This section reports calculated formation energy, density, minimum optical phonon frequency and maximum zone-centre phonon frequency without LO shift for 8 crystals that contain hafnium. All values come from PET-OMAD-S calculations carried out in UPET.

| crystal | formation energy (eV/atom) | density (g/cm³) | min. optical phonon at Γ (cm⁻¹) | max. phonon at Γ, no LO shift (cm⁻¹) |
|---|---|---|---|---|
| HfTaC2 (R-3m) | −0.9117 | 13.84 | 124.7 | 697.2 |
| Hf3CN2 (I4/mmm) | −1.6860 | 13.67 | 125.6 | 600.2 |
| Hf8C3N3 (C2/m) | −1.3021 | 13.27 | 85.6 | 664.8 |
| ZrHfCN (P4/mmm) | −1.5212 | 10.22 | 179.8 | 571.1 |
| Zr2HfTi3N6 (C2/m) | −1.9052 | 7.70 | 128.2 | 638.0 |
| HfSiGeN4 (I2_12_12_1) | −0.9508 | 7.21 | −25.8 | 856.5 |
| Rb2Hf2Au2PN3 (Fmm2) | −0.5328 | 6.71 | −74.0 | 784.9 |
| HfSi2C3 (Cmc2_1) | −0.1799 | 6.36 | 121.5 | 825.7 |

In terms of formation energy, HfSi2C3 (−0.1799 eV/atom) and Zr2HfTi3N6 (−1.9052 eV/atom) mark the two ends of the range. There is a general tendency for the maximum zone-centre phonon frequency without LO shift to be higher where the formation energy is higher, although the pattern is not strict. One departure from the trend involves ZrHfCN and Zr2HfTi3N6. The formation energy is −1.5212 eV/atom for ZrHfCN and −1.9052 eV/atom for Zr2HfTi3N6, whereas the maximum zone-centre phonon frequency without LO shift is 571.1 cm⁻¹ and 638.0 cm⁻¹ respectively, so the maximum zone-centre phonon frequency without LO shift of ZrHfCN is lower despite its higher formation energy. Negative frequencies in the table denote imaginary modes. Where one appears, the structure is not stable in the form given. It should be borne in mind that some of these crystals exist only on paper, as calculations such as these cannot establish whether each can be made.